# The change in volume per atom and distance to the site's neighbours of point defects in crystals that contain carbon

For 9 point defects in crystals that contain carbon, the change in volume per atom and distance to the site's neighbours were calculated with PET-OMAD-S, using UPET. The results are collected in the table that follows.

```
crystal     crystal structure                                          defect  change in volume (%)  mean distance to neighbours (Å)
TiVRuC                  P-3m1                      Se-doped, cell of 32 atoms                  3.64                            2.292
Re2C                 P6_3/mmc                       P-doped, cell of 24 atoms                  2.88                            2.268
HfC                    I4/mmm  12.5% P, +1% biaxial strain in the (001) plane                  2.27                            2.426
Hf2CN                  P4/mmm                                           25% B                  1.46                            2.299
TaSiC2                   P3m1                      Ga-doped, cell of 32 atoms                  0.98                            2.042
Si4Ge2SnC3                R3m                      Ga-doped, cell of 30 atoms                 -0.08                            1.982
ZrTa4C5                  R-3m                      Nb-doped, cell of 40 atoms                 -0.64                            2.266
Be2C             antifluorite                       N-doped, cell of 24 atoms                 -0.65                            1.902
ZrNb3C4                  R-3m                       W-doped, cell of 32 atoms                 -1.35                            2.226
```

Of all the entries, Se-doped TiVRuC shows the largest change in volume per atom and W-doped ZrNb3C4 the smallest: 3.64 % against -1.35 %. Crystals with a larger change in volume per atom tend, on the whole, to have a larger distance to the site's neighbours as well. One departure from the rule concerns Se-doped TiVRuC and HfC with 12.5% P. Although Se-doped TiVRuC has the larger change in volume per atom (3.64 %, compared with 2.27 %), its distance to the site's neighbours of 2.292 Å is smaller than the 2.426 Å of HfC with 12.5% P.